The table below gives the mean nearest-neighbour distance, work function and density of states near the Fermi level of 14 films with (100) faces, all calculated with PBE in VASP 6.6.1.

```
crystal         crystal structure                     film  mean nearest-neighbour distance (Å)  work function (eV)  DOS within 0.2 eV of the Fermi level (states/eV per atom)
Ca6MgAu(100)                 C2/m                   17.7 Å                               3.0516               2.732                                                      1.012
PdBi2(100)                 I4/mmm                    6.7 Å                               2.8308               4.176                                                      0.551
Ti5Al9Ga6(100)                  –  10 Å, Ga at the surface                               2.7203               4.316                                                      0.722
MgW(100)                        –  12 Å, Mg at the surface                               2.7020               3.613                                                      0.792
Al4RuMo(100)                 Cmmm                    4.5 Å                               2.6089               4.394                                                      0.924
LaPd2Si2(100)              I4/mmm                    6.5 Å                               2.5804               3.869                                                      0.911
Pt2Ge3Pb(100)                   –  12 Å, Pb at the surface                               2.5548               4.115                                                      0.532
TiNi4W(100)                  C2/m                   11.7 Å                               2.5410               4.811                                                      0.950
GaNi2Bi(100)               Pmn2_1                    8.1 Å                               2.4935               4.336                                                      0.680
TiPdSi2(100)               Pmn2_1                    3.9 Å                               2.4844               4.461                                                      0.811
ZrTiCoSi2(100)              I-4m2                    5.7 Å                               2.4621               4.004                                                      0.846
Fe2CoNi3(100)                  C2                    6.1 Å                               2.4491               4.876                                                      1.161
TiCoSi(100)                  Pnma                    6.1 Å                               2.3060               4.614                                                      0.935
CoNiSi2(100)               Pmn2_1                    6.3 Å                               2.2278               4.720                                                      0.523
```

The mean nearest-neighbour distance ranges from 2.2278 Å for CoNiSi2(100) up to 3.0516 Å for Ca6MgAu(100). If you compare two crystals, the one with the larger mean nearest-neighbour distance usually has the smaller work function. There are exceptions, such as Al4RuMo(100) compared with ZrTiCoSi2(100). The mean nearest-neighbour distance is larger for Al4RuMo(100), at 2.6089 Å rather than 2.4621 Å, and yet the work function is larger, at 4.394 eV rather than 4.004 eV. Compare ZrTiCoSi2(100) and Fe2CoNi3(100): nearly equal in mean nearest-neighbour distance (2.4621 Å, 2.4491 Å), yet clearly apart in work function (4.004 eV, 4.876 eV).